# Results for films with (0001) faces: minimum direct gap, electron affinity and ionisation energy

The table lists the minimum direct gap, electron affinity and ionisation energy of 11 films with (0001) faces, calculated with HSE06@PBE in GPAW 26.7.0. Before the calculations, each crystal structure was relaxed with r2SCAN.

| crystal | crystal structure | film | minimum direct gap (eV) | electron affinity (eV) | ionisation energy (eV) |
|---|---|---|---|---|---|
| Si2Ge2F(0001) | – | 13 Å, H-capped, F at the surface | 1.3 | 6.347 | 7.49 |
| SiGe(0001) | P-6m2 | 19.4 Å, H-capped | 1.3 | 3.429 | 4.55 |
| C(0001) | P6_3/mmc | 6.2 Å, H-capped | 3.4 | 0.734 | 4.09 |
| Si3N4(0001) | P6_3/m | 7.3 Å | 3.4 | 3.275 | 6.63 |
| SnO2(0001) | P3_221 | 8.4 Å | 3.5 | 5.282 | 8.75 |
| Ga2O3(0001) | R-3c | 4.5 Å | 4.0 | 3.322 | 7.33 |
| ZnSnO3(0001) | R-3 | 4.7 Å | 4.2 | 3.753 | 7.96 |
| GeO2(0001) | P3_221 | 9.5 Å | 5.5 | 4.064 | 9.55 |
| LaOF(0001) | R-3m | 13.4 Å | 6.3 | 0.798 | 6.72 |
| LaCl3(0001) | P6_3/m | 4.4 Å | 7.3 | 2.021 | 9.25 |
| BeF2(0001) | P3_121 | 7.0 Å | 9.5 | 2.118 | 11.57 |

Crystals that contain silicon, 3 in number, average 2.0 eV in minimum direct gap, while the rest average 5.5 eV. Crystals with a larger minimum direct gap tend to have a higher ionisation energy as well. Compared with SnO2(0001), LaOF(0001) has a larger minimum direct gap, 6.3 eV against 3.5 eV, and nevertheless a lower ionisation energy, 6.72 eV against 8.75 eV.